**Table of density and mean nearest-neighbour distance for crystals of space group P2/m**

The density and mean nearest-neighbour distance below were calculated for 12 crystals of space group P2/m with PBE, using SIESTA. The mean atomic mass follows from the formula alone and was not calculated.

| crystal | density (g/cm³) | mean nearest-neighbour distance (Å) | mean atomic mass (u) |
|---|---|---|---|
| RhRu | 12.118 | 2.639 | 101.99 |
| Zn2AgPd | 9.264 | 2.719 | 86.26 |
| CoCu2Ag | 9.150 | 2.623 | 73.47 |
| TiNb7 | 8.025 | 2.831 | 87.28 |
| Zr4In5Co2 | 7.716 | 2.735 | 96.08 |
| LaLuF6 | 5.434 | 2.297 | 53.48 |
| CoNi2RuSi8 | 5.019 | 2.349 | 41.84 |
| RbLuMg4Sb4 | 4.665 | 2.938 | 84.47 |
| Cs2InTlI4 | 4.395 | 3.663 | 136.58 |
| RbYMg4Sb4 | 4.145 | 2.947 | 75.86 |
| LaScF6 | 4.043 | 2.218 | 37.23 |
| Li2ZrNiS4 | 3.493 | 2.424 | 36.50 |

Cs2InTlI4 has the largest mean nearest-neighbour distance in the table, 3.663 Å, and LaScF6 the smallest mean nearest-neighbour distance, 2.218 Å. Crystals with a higher mean atomic mass mostly have a larger mean nearest-neighbour distance as well. RhRu goes against this: its mean atomic mass is higher than that of RbYMg4Sb4 (101.99 u against 75.86 u), yet its mean nearest-neighbour distance is smaller (2.639 Å against 2.947 Å).

Measured volumes are usually slightly smaller than those from PBE, so its densities are slightly low.